The mean nearest-neighbour distance and band gap shown here were calculated for 9 crystals that contain copper with GPAW at the PBE+U level. Unlike the other values, the mean atomic mass comes directly from the formula.

| crystal | structure | mean atomic mass (u) | mean nearest-neighbour distance (Å) | band gap (eV) |
|---|---|---|---|---|
| GaCuTeO | P3m1 | 69.2 | 2.21 | 0.000 |
| GaCuSeO | P3m1 | 57.1 | 2.17 | 0.000 |
| GaCuSO | P3m1 | 45.3 | 2.15 | 0.000 |
| ScInCu2O4 | P-3m1 | 43.9 | 1.94 | 0.932 |
| AlInCu2O4 | P2/m | 41.6 | 1.92 | 1.191 |
| ScGaCu2O4 | P-3m1 | 38.2 | 1.92 | 1.111 |
| AlGaCu2O4 | P2/m | 36.0 | 1.91 | 1.483 |
| NaCuO | P4/mmm | 34.2 | 2.04 | 0.729 |
| AlCuO2 | R-3m | 30.6 | 1.90 | 2.028 |

Averaged over the 3 crystals that contain aluminium, the band gap is 1.567 eV. For the remaining crystals it is 0.462 eV. Crystals with larger band gaps mostly have smaller mean nearest-neighbour distances.